## Calculated transverse speed of sound and Young's modulus of crystals of space group P6/mmm

We calculated the transverse speed of sound and Young's modulus of 13 crystals of space group P6/mmm. The method was PET-MAD-S 1.6. The calculations ran in UPET 0.3.1.

```
crystal,transverse speed of sound (km/s),Young's modulus (GPa)
BaSb2,1.4,31.88
Li2Ag,1.9,38.56
SrIn2,2.2,62.23
WSe3,2.1,67.62
YSi2,2.6,78.24
SrGa2,2.6,83.43
WS3,3.0,102.90
WS2O,3.7,165.32
HfAl2,3.1,176.72
NbAl2,3.8,188.78
WO3,4.2,275.38
ThLaRu6B4,3.3,283.27
Al3Mo4,4.1,305.19
```

No crystal in the table has a Young's modulus above that of Al3Mo4, which is 305.19 GPa. No crystal has one below that of BaSb2, which is 31.88 GPa. Crystals with a higher transverse speed of sound mostly have a higher Young's modulus as well. Not every pair follows the trend. For NbAl2, the transverse speed of sound is 3.8 km/s and the Young's modulus is 188.78 GPa. For ThLaRu6B4, they are 3.3 km/s and 283.27 GPa. So NbAl2 has the higher transverse speed of sound but the lower Young's modulus. Split the table into two groups. The 3 crystals that contain aluminium have a mean Young's modulus of 223.56 GPa. The rest have a mean of 118.88 GPa. In WO3 275.38 GPa, WS3 102.90 GPa, WSe3 67.62 GPa, one element moves down its group. The Young's modulus decreases every time.